### Calculated mean nearest-neighbour distance and band gap of crystals that contain nitrogen

The table lists mean nearest-neighbour distance and band gap for 17 crystals that contain nitrogen, calculated with LDA in CP2K. The atomic mass column is taken from the chemical formula alone.

| crystal | mean nearest-neighbour distance (Å) | mean atomic mass (u) | band gap (eV) |
|---|---|---|---|
| Si3N4 (P6_3/m) | 1.7237 | 20 | 4.1 |
| ScAl3N4 (Cm) | 1.8935 | 23 | 3.9 |
| ScAlGaInN4 (Cm) | 2.1093 | 39 | 1.8 |
| Zr2N2O (I4/mmm) | 2.0202 | 45 | 1.5 |
| ZrTiN2Cl2 (Pmm2) | 2.1796 | 40 | 0.9 |
| GaB5P3N3 (Amm2) | 1.6063 | 22 | 0.4 |
| In3BN4 (P3m1) | 1.9213 | 51 | 0.2 |
| InP2N3 (P6/mmm) | 1.7917 | 36 | 0.0 |
| AlB5P2N4 (P3m1) | 1.6431 | 17 | 0.0 |
| InN (zinc blende) | 2.1493 | 64 | 0.0 |
| Sc4AlN5 (R-3m) | 2.1679 | 28 | 0.0 |
| InB5P3N3 (P3m1) | 1.7788 | 25 | 0.0 |
| Cr3AlN (Pm-3m) | 2.0295 | 39 | 0.0 |
| Al3Ga3Sb2N4 (P3m1) | 2.1235 | 49 | 0.0 |
| IN2O (R-3m) | 1.9918 | 43 | 0.0 |
| ZrN (NiAs type) | 2.2618 | 53 | 0.0 |
| Ga4As2PN (Pmm2) | 2.1153 | 59 | 0.0 |

The mean atomic mass and the mean nearest-neighbour distance tend to rise together: a higher mean atomic mass mostly comes with a larger mean nearest-neighbour distance. In3BN4 does not fit this trend. Its mean atomic mass is higher than that of Sc4AlN5 (51 u against 28 u), yet its mean nearest-neighbour distance is smaller (1.9213 Å against 2.1679 Å). Mean nearest-neighbour distance ranges from 1.6063 Å for GaB5P3N3 to 2.2618 Å for ZrN.